## Results for crystals that contain lithium: elastic constant C44 and formation energy

Listed here are the elastic constant C44 and formation energy of 9 crystals that contain lithium, as obtained from PBEsol calculations run in GPAW.

| crystal | structure | C44 (GPa) | formation energy (eV/atom) |
|---|---|---|---|
| LiPb | CsCl type | 17.80 | -0.31 |
| Li2HgI4 | P-42m | 7.93 | -1.01 |
| LiHgAs | half-Heusler | 30.84 | -0.35 |
| Li3Cd | Fm-3m | 21.14 | -0.16 |
| LiInGe | half-Heusler | 40.69 | -0.26 |
| NaLi5Sb2 | P3m1 | 14.38 | -0.59 |
| LiGaS2 | P3m1 | 11.25 | -0.91 |
| Li4PCl | R-3m | 12.22 | -0.97 |
| LiZn2 | P6/mmm | 17.40 | -0.15 |

The highest formation energy in the table belongs to LiZn2, at -0.15 eV/atom. The lowest belongs to Li2HgI4, at -1.01 eV/atom. As a rule, the elastic constant C44 is higher where the formation energy is higher, though the rule is not strict. One exception is LiZn2. Its formation energy is higher than that of LiHgAs (-0.15 eV/atom against -0.35 eV/atom), and still its elastic constant C44, at 17.40 GPa, is lower than that of LiHgAs, at 30.84 GPa.